For 10 crystals of space group P-3m1 that contain tellurium, lattice parameter a and formation energy were computed at the rev-vdW-DF2 level with Quantum ESPRESSO 7.5, as listed below.

| crystal | a (Å) | formation energy (eV/atom) |
|---|---|---|
| PdWTe4 | 3.71 | 0.032 |
| PdReTe4 | 3.95 | 0.077 |
| Al2Ge2Te5 | 4.10 | -0.247 |
| Ga4TeSe3 | 3.87 | -0.480 |
| Sc4GeTe7 | 4.13 | -1.014 |
| Ga2TeSe | 3.95 | -0.442 |
| In4GeTe7 | 4.29 | -0.224 |
| Au2Ge2Te5 | 4.19 | -0.049 |
| Ga4GeTe7 | 4.12 | -0.159 |
| Sn3Te2Se | 4.43 | -0.376 |

The lattice parameter a ranges from 3.71 Å for PdWTe4 to 4.43 Å for Sn3Te2Se. The lattice parameter a and the formation energy do not follow each other in any clear way here. Mean lattice parameter a: 4.17 Å for the 5 entries that contain germanium, 3.98 Å for the rest. Similar lattice parameter a does not mean similar formation energy: Sc4GeTe7 and Ga4GeTe7 have 4.13 Å and 4.12 Å, yet -1.014 eV/atom and -0.159 eV/atom.